### Overview of density and mean nearest-neighbour distance in crystals that contain silicon

For this table we calculated the density and mean nearest-neighbour distance of 13 crystals that contain silicon, using r2SCAN as implemented in the unnamed plane-wave code. The mean atomic mass column needs no calculation of its own, since the formula fixes it.

```
crystal	density (g/cm³)	mean nearest-neighbour distance (Å)	mean atomic mass (u)
NiRu3SiGe (Pmn2_1)	9.961	2.417	77.10
Ni5Pt3Si7Ge (Pm)	8.940	2.328	71.75
Mo2SiGe (P2_1)	8.179	2.458	73.15
Si7Pb5 (P3m1)	6.054	2.541	102.72
ZrSiO4 (I4_1/a)	5.147	1.732	30.55
CuPdSi4 (R-3m)	5.095	2.428	47.05
Si2Ge3Sn (Cm)	4.611	2.431	65.46
GaSi3 (Fm-3m)	4.195	2.705	38.49
Al2Ga2SiGeO10 (P1)	4.089	1.748	28.38
BaSi2 (Pnma)	3.627	2.732	64.50
Si9SnC2 (Cm)	3.257	2.102	32.96
Si3P4 (Fd-3m)	2.893	2.317	29.74
Si3P4 (P6_3/m)	2.297	2.231	29.74
```

Of all entries, Si3P4 (P6_3/m) has the lowest density and NiRu3SiGe the highest, at 2.297 g/cm³ and 9.961 g/cm³ respectively. Crystals with a higher mean atomic mass tend to have a higher density as well, though not in every case. The trend does not hold for BaSi2 and ZrSiO4. BaSi2 has a higher mean atomic mass than ZrSiO4 (64.50 u and 30.55 u). Its density of 3.627 g/cm³ is still lower than the 5.147 g/cm³ of ZrSiO4. Although its atoms are heavier, BaSi2 is the less dense of the two because they take up more room, 29.53 Å³ per atom against 9.86 Å³ for ZrSiO4. Averaged over the 5 crystals that contain germanium, the density is 7.156 g/cm³. For the remaining crystals it is 4.071 g/cm³.